Calculations with WC in Quantum ESPRESSO 7.5 were carried out for 7 crystals that contain zinc. The table gives the resulting minimum direct gaps. The atomic positions and cell parameters were fixed at the result of a preceding relaxation with r2SCAN. The mean atomic mass is obtained from the composition and does not depend on the calculations.

| crystal | structure | minimum direct gap (eV) | mean atomic mass (u) |
|---|---|---|---|
| Zn5Te4Se | I-4m2 | 1.0 | 91.6 |
| Zn2Cd2SeS3 | R3m | 0.4 | 66.3 |
| ZnCd2WN4 | Pc | 1.5 | 66.3 |
| ZnS | P6_3mc | 2.0 | 48.7 |
| ZnO | P6_3mc | 0.6 | 40.7 |
| K2Zn6O7 | P4_2/mnm | 0.8 | 38.8 |
| MgZn5O6 | C222 | 1.0 | 37.3 |

The largest minimum direct gap in the table belongs to ZnS (2.0 eV), the smallest to Zn2Cd2SeS3 (0.4 eV). No clear relation between the minimum direct gap and the mean atomic mass can be seen in this table.